Distance to the site's neighbours and maximum gap near the Fermi level of point defects in crystals that contain tellurium

This data set lists the distance to the site's neighbours and maximum gap near the Fermi level of 11 point defects in crystals that contain tellurium, all calculated with PBEsol in VASP 6.6.1.

| crystal | crystal structure | defect | mean distance to neighbours (Å) | max. gap near the Fermi level (eV) |
|---|---|---|---|---|
| Zn3CdTeSe3 | Cm | 16.7% Sb | 2.8643 | 0.365 |
| ZnCdTe2 | P3m1 | B-doped, +1.5% biaxial strain in the (0001) plane, cell of 36 atoms | 2.3923 | 0.454 |
| Mg3ZnTe4 | P-43m | I-doped, cell of 32 atoms | 3.0116 | 1.806 |
| Pb2TeSe | R-3m | Tl-doped, cell of 28 atoms | 3.1646 | 0.332 |
| ZnCd4Te5 | R3m | Br-doped, cell of 30 atoms | 2.8379 | 0.430 |
| BeTe | wurtzite | 5.56% Bi | 2.4745 | 1.773 |
| PbTe | rock salt | 6.25% Sb | 3.1247 | 0.439 |
| CdTe | R3m | 12.5% Cl, +1% biaxial strain in the (111) plane | 2.8019 | 0.230 |
| Zn2TeSe | R3m | As-doped, cell of 28 atoms | 2.3900 | 0.699 |
| KLiTe | P4/nmm | Ni-doped, +1.5% biaxial strain in the (001) plane, cell of 24 atoms | 2.7034 | 0.956 |
| Zn5HgTe4Se2 | P3m1 | As-doped, cell of 36 atoms | 2.5042 | 0.267 |

Tl-doped Pb2TeSe has the largest distance to the site's neighbours in this set, 3.1646 Å, while As-doped Zn2TeSe has the smallest, 2.3900 Å. Knowing the maximum gap near the Fermi level of a crystal in this set does not tell you much about its distance to the site's neighbours.